Calculated gap between filled and empty levels, change in volume per atom and distance to the site's neighbours of point defects in crystals that contain oxygen

The following table collects gap between filled and empty levels, change in volume per atom and distance to the site's neighbours for 9 point defects in crystals that contain oxygen. These are calculated values, obtained with B3LYP using the unnamed plane-wave code.

```
crystal   crystal structure                      defect  gap between filled and empty levels (eV)  change in volume (%)  mean distance to neighbours (Å)
Sr2GeO4                Ama2  Ba-doped, cell of 28 atoms                                     5.264                   1.9                             2.57
Al4Bi2O9               Pbam   S-doped, cell of 30 atoms                                     4.045                   4.5                             2.32
SrSc2O4                Cmcm  Bi-doped, cell of 42 atoms                                     3.907                   2.7                             2.36
GaInO3             P6_3/mmc                      25% Al                                     3.401                  -1.5                             1.90
SrTiO3               I4/mcm  Se-doped, cell of 40 atoms                                     3.215                   7.8                             2.37
In2Ge2O7              Fd-3m  Si-doped, cell of 44 atoms                                     3.131                  -1.2                             1.81
SnO2                   Pa-3  Mn-doped, cell of 48 atoms                                     2.811                  -1.5                             1.97
TiO2                   Pnma  In-doped, cell of 24 atoms                                     1.754                   5.5                             2.15
Ca3SnO                Pm-3m  Ge-doped, cell of 40 atoms                                     0.875                  -0.8                             3.39
```

Knowing the change in volume per atom of a crystal here tells us little about its gap between filled and empty levels. The mean gap between filled and empty levels is 4.129 eV for the 3 crystals that contain strontium, and 2.669 eV for those that do not.